# Calculated mean nearest-neighbour distance and ionisation energy of films with (100) faces that contain phosphorus

The table lists the mean nearest-neighbour distance and ionisation energy of 11 films with (100) faces that contain phosphorus. All values were calculated with PBE in GPAW.

```
crystal         crystal structure    film  mean nearest-neighbour distance (Å)  ionisation energy (eV)
Al2GaP3(100)                I-4m2   3.9 Å                                2.311                    5.92
Li3PS4(100)                 I-42m  11.2 Å                                2.176                    5.79
Na3PSe4(100)              P-42_1c   7.4 Å                                2.496                    5.62
Al3AsP2(100)                I-4m2   5.9 Å                                2.383                    5.49
In5AsP4(100)                 Imm2   4.2 Å                                2.523                    5.33
Al2InAs2P(100)               Imm2   8.2 Å                                2.449                    5.30
Ga2AsP(100)                Pmn2_1   5.9 Å                                2.410                    5.23
In2AsP(100)                Pmn2_1   8.6 Å                                2.580                    5.07
LiP5(100)                  Pna2_1   5.3 Å                                2.274                    4.56
LiBeP(100)                 P4/nmm   7.2 Å                                2.265                    4.33
BaZnPF(100)                P4/nmm   6.3 Å                                2.478                    3.71
```

In2AsP(100) has the largest mean nearest-neighbour distance in the table, 2.580 Å. The smallest mean nearest-neighbour distance belongs to Li3PS4(100), with 2.176 Å. The mean nearest-neighbour distance and the ionisation energy show no clear relation in this table.